# Calculated effective hole mass, volume per atom, band gap and formation energy for a set of crystals that contain scandium

Using r2SCAN within the unnamed code, we calculated the effective hole mass, volume per atom, band gap and formation energy of 14 crystals that contain scandium. The results are collected in the table.

| crystal | structure | hole mass (mₑ) | volume per atom (Å³) | band gap (eV) | formation energy (eV/atom) |
|---|---|---|---|---|---|
| ScZnAsSe | R3m | 1.60 | 25.66 | 1.880 | -0.96 |
| Y2ScIn3N6 | Pm | 0.67 | 15.30 | 1.175 | -0.95 |
| Y7ScIn4N12 | I4/mmm | 0.36 | 13.80 | 0.524 | -1.27 |
| Sc3GaN4 | P-43m | 2.43 | 13.67 | 2.422 | -1.48 |
| Y6ScAlN8 | C2/m | 0.40 | 13.48 | 0.624 | -1.81 |
| Y5Sc3In4N12 | I-4m2 | 0.37 | 13.25 | 0.886 | -1.29 |
| YSc2N3 | P-3m1 | 0.36 | 12.45 | 0.356 | -2.07 |
| YSc4N5 | Immm | 0.36 | 12.06 | 0.364 | -2.11 |
| YSc4N5 | R-3m | 0.36 | 12.02 | 0.324 | -2.11 |
| YSc2AlN4 | I4/mmm | 0.39 | 11.61 | 0.763 | -1.76 |
| Sc4AlInN6 | C2 | 0.56 | 11.10 | 1.453 | -1.61 |
| YScAl2N4 | P4/mmm | 0.34 | 11.09 | 0.840 | -1.38 |
| Sc4GaN5 | Immm | 0.43 | 11.02 | 0.815 | -1.76 |
| ScAl2B2N5 | R3m | 0.74 | 9.35 | 2.761 | -1.05 |

In general, the effective hole mass is larger where the band gap is larger, although the relation is not strict. One departure from the trend concerns YScAl2N4 and Y6ScAlN8: the band gap of YScAl2N4 is larger (0.840 eV versus 0.624 eV), yet its effective hole mass (0.34 mₑ) is smaller than that of Y6ScAlN8 (0.40 mₑ). Crystals that contain yttrium, 9 in number, show a mean effective hole mass of 0.40 mₑ, whereas the others show a mean of 1.15 mₑ.

The present calculations do not address whether each of these crystals can be prepared, and certain of them are purely hypothetical.